Table of density, volume per atom and band gap for crystals that contain oxygen

For 12 crystals that contain oxygen, the density, volume per atom and band gap were calculated with r2SCAN, using the unnamed plane-wave code. The table collects the results. Calculations of this kind do not show whether all of these crystals can be made. Some of them exist only on paper.

| crystal | density (g/cm³) | volume per atom (Å³) | band gap (eV) |
|---|---|---|---|
| ZnCuO2 (P-4m2) | 5.8 | 11.539 | 0.00 |
| SiGeO4 (P6_3) | 2.8 | 16.448 | 5.17 |
| MoSeO (P2_13) | 7.2 | 14.749 | 0.00 |
| SrSnO3 (cubic perovskite) | 6.3 | 13.384 | 2.20 |
| LiAuRe2O8 (I-4) | 7.3 | 13.425 | 1.60 |
| BaLaCu2O6 (P4/mmm) | 7.1 | 11.759 | 0.00 |
| Sr2ZrSnO6 (I4/m) | 5.9 | 13.591 | 4.83 |
| Zn5FeO6 (Cm) | 5.6 | 11.918 | 0.00 |
| BaFeO3 (cubic perovskite) | 6.6 | 12.224 | 0.00 |
| TaBiO4 (P2/c) | 9.4 | 13.328 | 3.13 |
| TiTaO4 (P-4m2) | 7.9 | 10.255 | 0.00 |
| SrCaZrTiO6 (I-4) | 4.8 | 12.508 | 3.29 |

The volume per atom and the band gap tend to rise together: a larger volume per atom usually comes with a larger band gap. The tendency does not hold for MoSeO and SrCaZrTiO6. The volume per atom of MoSeO is larger (14.749 Å³ against 12.508 Å³), but its band gap is smaller (0.00 eV against 3.29 eV). The largest volume per atom belongs to SiGeO4 (16.448 Å³), the smallest volume per atom to TiTaO4 (10.255 Å³). For SrSnO3 and Sr2ZrSnO6, the volumes per atom almost match at 13.384 Å³ and 13.591 Å³, yet the band gaps are clearly apart, 2.20 eV against 4.83 eV.